Computed effective hole mass and minimum direct gap across crystals of three elements

Listed below are the effective hole mass and minimum direct gap of 13 crystals of three elements. The numbers come from calculations with LDA as the method and VASP 6.6.1 as the code. Before these calculations, the crystal structures had been relaxed with PBEsol. Mean atomic masses were worked out from the formulas and do not depend on the method of calculation.

\begin{tabular}{lrrr}
\hline
crystal & mean atomic mass (u) & hole mass (mₑ) & minimum direct gap (eV) \\
\hline
Si3GeO8 (C2) & 23.7 & 2.40 & 4.5 \\
LuTaO4 (Pnc2) & 70.0 & 4.28 & 3.7 \\
ScTaO4 (Pnc2) & 48.3 & 2.44 & 3.5 \\
ScAlO3 (Imma) & 24.0 & 1.26 & 3.4 \\
LuTaO4 (P-4m2) & 70.0 & 1.35 & 2.8 \\
ZrGeO4 (P2\_1/c) & 38.0 & 1.90 & 2.5 \\
AlInO3 (R3c) & 38.0 & 2.76 & 2.4 \\
LuNbO4 (P-4m2) & 55.3 & 1.42 & 2.1 \\
ScInN2 (P-4m2) & 46.9 & 1.11 & 2.0 \\
ScAgS2 (R3m) & 54.2 & 0.41 & 1.7 \\
Al5BP6 (Cm) & 27.6 & 0.35 & 1.4 \\
ScAgSe2 (R3m) & 77.7 & 0.29 & 1.3 \\
Zn3HgS4 (Cm) & 65.6 & 0.33 & 1.0 \\
\hline
\end{tabular}

The minimum direct gap spans from 1.0 eV for Zn3HgS4 to 4.5 eV for Si3GeO8. The minimum direct gap and the effective hole mass move mostly in the same direction: a larger minimum direct gap usually goes with a larger effective hole mass. The minimum direct gap of ScAlO3 is larger than that of AlInO3, 3.4 eV compared with 2.4 eV, and still its effective hole mass is smaller: 1.26 mₑ for ScAlO3, 2.76 mₑ for AlInO3.